# Table of elastic constant C11, mean nearest-neighbour distance and heat capacity at 300 K for crystals of space group Pm-3n

Listed here are 8 crystals of space group Pm-3n, each with its elastic constant C11, mean nearest-neighbour distance and heat capacity at 300 K as calculated in UPET at the PET-OMAD-S level.

| crystal | C11 (GPa) | mean nearest-neighbour distance (Å) | isobaric heat capacity at 300 K (J/(K·mol of atoms)) |
|---|---|---|---|
| Nb3Ir | 358 | 2.633 | 24.14 |
| V3Sn | 241 | 2.521 | 23.54 |
| Al3Pt | 197 | 2.543 | 23.87 |
| V3Si | 315 | 2.390 | 22.42 |
| V3Ir | 408 | 2.433 | 23.08 |
| V3Sb | 317 | 2.507 | 23.05 |
| Ti3Sb | 191 | 2.652 | 23.96 |
| V3Ge | 282 | 2.421 | 23.40 |

As a rule of thumb for this table, a higher heat capacity at 300 K goes along with a larger mean nearest-neighbour distance, though not in every case. The tendency does not hold for V3Ge and V3Sb. Although the heat capacity at 300 K of V3Ge is higher (23.40 J/(K·mol of atoms) against 23.05 J/(K·mol of atoms)), its mean nearest-neighbour distance is smaller than that of V3Sb (2.421 Å against 2.507 Å). Ti3Sb shows the largest mean nearest-neighbour distance in this set, 2.652 Å, and V3Si the smallest, 2.390 Å.